### Formation energy and mean nearest-neighbour distance of crystals that contain titanium

The table below lists the formation energy and mean nearest-neighbour distance of 7 crystals that contain titanium. I calculated all values with PET-OMat-S in UPET 0.3.1.

| crystal | formation energy (eV/atom) | mean nearest-neighbour distance (Å) |
|---|---|---|
| Zr3Ti5N4 (Amm2) | -1.303 | 2.131 |
| ZrTi3MoN5 (R3m) | -1.445 | 2.152 |
| TiAl8Cu3 (C222) | -0.052 | 2.582 |
| HfTiRu3 (P4mm) | -0.178 | 2.655 |
| TiWC2 (R-3m) | -0.449 | 2.176 |
| Ti3NbMo4 (P4/mmm) | -0.050 | 2.754 |
| TiNi (P4/nmm) | -0.327 | 2.497 |

The highest formation energy in the table belongs to Ti3NbMo4 (-0.050 eV/atom), the lowest to ZrTi3MoN5 (-1.445 eV/atom). As a rule, where the formation energy is higher, the mean nearest-neighbour distance is larger too. Compare Zr3Ti5N4 with ZrTi3MoN5: with formation energy values of -1.303 eV/atom and -1.445 eV/atom, the formation energy of Zr3Ti5N4 is higher. Its mean nearest-neighbour distance, however, is smaller, at 2.131 Å against 2.152 Å.